For 10 point defects in crystals that contain zinc, the maximum shift of a host atom, gap between filled and empty levels, maximum atomic spin moment and outward shift of the neighbours were calculated in VASP with r2SCAN, and the table collects the results.

| crystal | crystal structure | defect | max. shift of a host atom (Å) | gap between filled and empty levels (eV) | max. spin moment of an atom (μB) | mean outward shift of neighbours (Å) |
|---|---|---|---|---|---|---|
| Mg3Zn5S8 | Pm | Mg vacancy (site 3 of 3), cell of 31 atoms | 0.191 | 0.14 | 0.4 | 0.064 |
| MgZn4O5 | Cm | Zn vacancy (site 3 of 4), cell of 29 atoms | 0.225 | 0.00 | 0.3 | 0.209 |
| Zn2Co3O8 | P6_3mc | Co vacancy, cell of 25 atoms | 0.278 | 0.00 | 1.0 | 0.164 |
| MgZnO2 | R-3m | Zn vacancy, cell of 27 atoms | 0.139 | 0.00 | 0.2 | 0.136 |
| MgZn2O3 | P-3m1 | Zn vacancy, cell of 23 atoms | 0.138 | 0.00 | 0.3 | 0.118 |
| Ba2ZnGe2O7 | P-42_1m | Ba vacancy, cell of 23 atoms | 0.419 | 0.00 | 0.2 | 0.216 |
| Mg4ZnO5 | R-3m | Zn vacancy, cell of 39 atoms | 0.100 | 0.00 | 0.2 | 0.076 |
| Ba2ZnMoO6 | Fm-3m | Mo vacancy, cell of 39 atoms | 0.272 | 0.00 | 0.2 | 0.272 |
| MgZn5O6 | C222 | Zn vacancy (site 2 of 3), cell of 23 atoms | 0.251 | 0.00 | 0.4 | 0.220 |
| Ba2ZnWO6 | Fm-3m | Zn vacancy, cell of 39 atoms | 0.066 | 0.00 | 0.2 | 0.050 |

The Mo vacancy in Ba2ZnMoO6 had the largest outward shift of the neighbours, 0.272 Å, and the Zn vacancy in Ba2ZnWO6 the smallest, 0.050 Å. On the whole, the maximum shift of a host atom rose with the outward shift of the neighbours, though not in every case.

One exception was the Zn vacancy in MgZn2O3: its outward shift of the neighbours was larger than that of the Mg vacancy in Mg3Zn5S8 (0.118 Å against 0.064 Å), yet its maximum shift of a host atom was smaller (0.138 Å against 0.191 Å). A further exception appeared when the Mo vacancy in Ba2ZnMoO6 was compared with the Ba vacancy in Ba2ZnGe2O7. Despite the larger outward shift of the neighbours of the Mo vacancy in Ba2ZnMoO6 (0.272 Å, against 0.216 Å for the Ba vacancy in Ba2ZnGe2O7), the maximum shift of a host atom of the Mo vacancy in Ba2ZnMoO6 came out smaller: 0.272 Å for the Mo vacancy in Ba2ZnMoO6 and 0.419 Å for the Ba vacancy in Ba2ZnGe2O7. The outward shift of the neighbours of the Ba vacancy in Ba2ZnGe2O7 (0.216 Å) was close to that of the Zn vacancy in MgZn5O6 (0.220 Å), yet their maximum shift of a host atom differed clearly, 0.419 Å against 0.251 Å.